Listed here are 7 films that contain silicon with their band gap, ionisation energy and electron affinity, all calculated with PBE+D3 using SIESTA. Each structure had first been relaxed with PBE.

```
crystal	crystal structure	film	band gap (eV)	ionisation energy (eV)	electron affinity (eV)
In2Si2O7(110)	C2/m	10.5 Å	1.978	7.107	5.1
SiGeO4(110)	C222_1	10.1 Å	3.802	8.280	4.5
SiO2(110)	I-4	12.5 Å	3.851	8.111	4.3
Si2SO3(001)	–	7 Å, S at the surface	2.953	6.830	3.9
Si3N4(0001)	P6_3/m	5.9 Å	2.191	6.043	3.9
Si2SeO3(001)	–	7 Å, Se at the surface	2.470	6.266	3.8
Mg2SiSnN4(100)	I-4	4.7 Å	0.737	4.260	3.5
```

Of the crystals listed, SiGeO4(110) has the highest ionisation energy (8.280 eV) and Mg2SiSnN4(100) the lowest ionisation energy (4.260 eV). Crystals with a larger electron affinity tend to have a higher ionisation energy as well. One departure from the tendency involves In2Si2O7(110) and SiGeO4(110). Although In2Si2O7(110) has the larger electron affinity of the two, at 5.1 eV against 4.5 eV, its ionisation energy of 7.107 eV is lower than the 8.280 eV of SiGeO4(110).